Calculated change in volume per atom and distance to the site's neighbours for point defects in crystals that contain lithium

All values in the table are calculated results: the change in volume per atom and distance to the site's neighbours of 8 point defects in crystals that contain lithium, obtained with PET-OMat-S in UPET 0.3.1.

| crystal | crystal structure | defect | change in volume (%) | mean distance to neighbours (Å) |
|---|---|---|---|---|
| LiAg | R-3m | Cu-doped, cell of 32 atoms | −0.93 | 2.8001 |
| LiRh2As | Heusler | Pt-doped, cell of 32 atoms | 0.87 | 2.6057 |
| Cs2LiLuCl6 | Fm-3m | Sb-doped, cell of 40 atoms | 0.95 | 2.6704 |
| LiTiO2 | R-3m | Zn-doped, cell of 28 atoms | 1.24 | 2.1294 |
| LiFeP | P4/nmm | As-doped, cell of 24 atoms | 1.25 | 2.3261 |
| Li4TiO4 | Cmcm | Sb-doped, cell of 36 atoms | 1.79 | 1.9795 |
| LiAuO | I4/mmm | 8.33% Pb | 5.39 | 2.5670 |
| LiAsF6 | R-3 | Sn-doped, cell of 32 atoms | 11.35 | 1.9915 |

Most of the time, the crystals whose change in volume per atom is larger are the ones whose distance to the site's neighbours is smaller. This does not hold for LiAuO with 8.33% Pb and Zn-doped LiTiO2, though: the change in volume per atom of LiAuO with 8.33% Pb is larger (5.39 % compared with 1.24 %), yet its distance to the site's neighbours is larger than that of Zn-doped LiTiO2 (2.5670 Å compared with 2.1294 Å). The change in volume per atom ranges from −0.93 % for Cu-doped LiAg up to 11.35 % for Sn-doped LiAsF6.